Listed below are 13 point defects in crystals that contain titanium together with their gap between filled and empty levels, maximum shift of a host atom and outward shift of the neighbours, as calculated with PBE in GPAW.

| crystal | crystal structure | defect | gap between filled and empty levels (eV) | max. shift of a host atom (Å) | mean outward shift of neighbours (Å) |
|---|---|---|---|---|---|
| TiPtGe | half-Heusler | Ge-on-Pt antisite, cell of 24 atoms | 0.000 | 0.05 | 0.046 |
| TiNiSn | half-Heusler | Sn-on-Ti antisite, cell of 24 atoms | 0.117 | 0.06 | 0.033 |
| ZrHfTi2O8 | I-4m2 | Zr-on-Ti antisite (site 2 of 2), cell of 36 atoms | 3.611 | 0.12 | 0.105 |
| HfTiSn2S8 | C2/m | Hf-on-Sn antisite, cell of 24 atoms | 0.000 | 0.13 | -0.033 |
| TiSiC2 | P3m1 | Si-on-Ti antisite (site 2 of 2), cell of 32 atoms | 1.080 | 0.14 | -0.109 |
| TiSn3TeS7 | R3m | S vacancy (site 3 of 3), cell of 23 atoms | 0.000 | 0.21 | 0.205 |
| Zr2HfTiO8 | I-42m | Ti-on-Zr antisite, cell of 24 atoms | 3.114 | 0.24 | -0.169 |
| Li5TiP3 | C2/c | Li vacancy (site 2 of 3), cell of 35 atoms | 0.000 | 0.28 | -0.047 |
| TiSiO4 | Cmmm | O vacancy (next to 1 Si and 2 Ti), cell of 23 atoms | 0.633 | 0.33 | 0.260 |
| Sr2ZrTiO6 | I4/m | Ti-on-Sr antisite, cell of 30 atoms | 0.000 | 0.51 | -0.021 |
| Ti2SnPb3O9 | Pm | Pb vacancy (site 3 of 3), cell of 29 atoms | 0.628 | 0.57 | 0.215 |
| Ba2TiSnO6 | Fm-3m | Ti-on-Ba antisite, cell of 30 atoms | 0.000 | 0.61 | -0.043 |
| La2TiBiO6 | R3 | La vacancy (site 2 of 2), cell of 29 atoms | 2.174 | 1.44 | 0.347 |

The outward shift of the neighbours spans a range from -0.169 Å for the Ti-on-Zr antisite in Zr2HfTiO8 to 0.347 Å for the La vacancy in La2TiBiO6. The outward shift of the neighbours does not follow the maximum shift of a host atom in any recognisable way across this set.